Results for sheets that contain vanadium: maximum atomic spin moment and mean nearest-neighbour distance

The table covers 13 sheets that contain vanadium. Their maximum atomic spin moment and mean nearest-neighbour distance were obtained from calculations with PBE+D3(BJ) in VASP 6.6.1.

\begin{tabular}{lrrr}
\hline
crystal & form & max. spin moment of an atom (μB) & mean nearest-neighbour distance (Å) \\
\hline
V2CO2 & 2 layers & 0.42 & 1.8178 \\
VOF & 2 layers & 1.89 & 1.9647 \\
VClO & single layer & 1.88 & 2.0834 \\
VCrS4 & 2 layers & 1.93 & 2.3178 \\
VS2 & turned 180°, S over S & 0.81 & 2.3436 \\
NbVS4 & 2 layers & 0.96 & 2.3881 \\
VMo2Se2S4 & 2 layers & 0.45 & 2.3950 \\
HfVS4 & 4 layers & 1.04 & 2.4093 \\
VInSe4 & single layer & 0.71 & 2.4958 \\
VAsBr & turned 180°, As over a hollow & 0.76 & 2.5057 \\
VSbSe4 & single layer & 0.96 & 2.5448 \\
Hf2VSe6 & single layer & 1.22 & 2.5900 \\
ZrVTe2Se2 & 2 layers & 1.38 & 2.6226 \\
\hline
\end{tabular}

ZrVTe2Se2 marks the upper end of the mean nearest-neighbour distance range with 2.6226 Å, and V2CO2 the lower end with 1.8178 Å. In this set, knowing the maximum atomic spin moment gives no useful indication of the mean nearest-neighbour distance.